**Computed formation energy and volume per atom for crystals of space group I422**

For 16 crystals of space group I422, the formation energy and volume per atom were calculated with r2SCAN using VASP 6.6.1, and the results are collected below. The mean atomic mass was obtained from the formula of each crystal, not calculated.

| crystal | formation energy (eV/atom) | volume per atom (Å³) | mean atomic mass (u) |
|---|---|---|---|
| ZnAl4Ni | −0.213 | 14.5 | 38.7 |
| Al4CuIr | −0.451 | 15.0 | 60.6 |
| Al4CuRu | −0.328 | 15.1 | 45.4 |
| Al4CuPt | −0.461 | 15.2 | 61.1 |
| CsKAg2F6 | −2.076 | 16.7 | 50.2 |
| CsRbAg2F6 | −2.093 | 17.0 | 54.8 |
| SrCaCo8Sn4 | −0.075 | 17.6 | 76.7 |
| SrCaPd8Sn4 | −0.675 | 20.0 | 103.8 |
| HgRhPb4 | 0.026 | 25.5 | 188.7 |
| GaTl3S4 | −0.204 | 25.5 | 101.4 |
| LuGa3Te4 | −0.405 | 26.5 | 111.8 |
| KLiSn4Cl10 | −1.338 | 26.9 | 54.7 |
| YGa3Te4 | −0.495 | 27.0 | 101.1 |
| YAl3Te4 | −0.419 | 27.7 | 85.0 |
| LaGa3Te4 | −0.635 | 28.3 | 107.3 |
| YIn3Te4 | −0.532 | 29.6 | 118.0 |

ZnAl4Ni sits at the bottom of the volume per atom range with 14.5 Å³, and YIn3Te4 at the top with 29.6 Å³. A higher mean atomic mass mostly goes with a larger volume per atom, though not in every case. Compared with YAl3Te4, HgRhPb4 has a higher mean atomic mass (188.7 u versus 85.0 u) and yet a smaller volume per atom (25.5 Å³ versus 27.7 Å³). The 5 crystals that contain tellurium have a mean volume per atom of 27.8 Å³, the others one of 19.0 Å³.